# Crystals of four elements: bulk modulus, volume per atom and shear modulus

Let us work through a set of 16 crystals of four elements. Their bulk modulus, volume per atom and shear modulus were calculated with UPET at the PET-OMat-S level and are listed below.

| crystal | structure | bulk modulus (GPa) | volume per atom (Å³) | shear modulus (GPa) |
|---|---|---|---|---|
| CdHgSeS | I-4m2 | 46.5 | 28.414 | 15.62 |
| ZnCd2Te2Se | Imm2 | 40.1 | 31.781 | 16.74 |
| Hg4TeSe2S | P4/mmm | 47.6 | 25.306 | 17.68 |
| Ga2In2Sb3As | Cm | 42.9 | 31.442 | 23.25 |
| Zn2HgSeS2 | P3m1 | 56.6 | 23.503 | 24.27 |
| Si3Ge3PbC | R3m | 73.2 | 20.619 | 29.40 |
| GaIn3As2N2 | Pm | 75.6 | 20.720 | 31.78 |
| Al2CuAsS2 | I-4m2 | 74.8 | 20.219 | 36.02 |
| FeCo8Se3S5 | I4mm | 122.0 | 14.876 | 44.62 |
| Al4GaAsP4 | Cm | 77.9 | 21.382 | 45.51 |
| YZr2Al3Ni3 | Cm | 114.7 | 16.686 | 50.85 |
| CoNi2Si2Ge | Pm | 167.3 | 12.049 | 61.05 |
| CoCuPdPt | Pmmm | 161.3 | 13.620 | 61.72 |
| MnNi4PdPt2 | Pmm2 | 168.7 | 12.966 | 75.24 |
| Co6PtRh4Ir | P1 | 157.3 | 12.851 | 94.76 |
| ZrHf2Ti2N5 | R3m | 251.7 | 10.958 | 144.53 |

The bulk modulus ranges from 40.1 GPa for ZnCd2Te2Se up to 251.7 GPa for ZrHf2Ti2N5. In most rows, the volume per atom is smaller when the bulk modulus is higher. This is a tendency rather than a strict rule. A departure from this is found for Al4GaAsP4 and Si3Ge3PbC. Although the bulk modulus of Al4GaAsP4 is higher (77.9 GPa versus 73.2 GPa), its volume per atom is larger (21.382 Å³ versus 20.619 Å³). The mean bulk modulus is 162.4 GPa for the 3 crystals that contain platinum and 91.6 GPa for those that do not.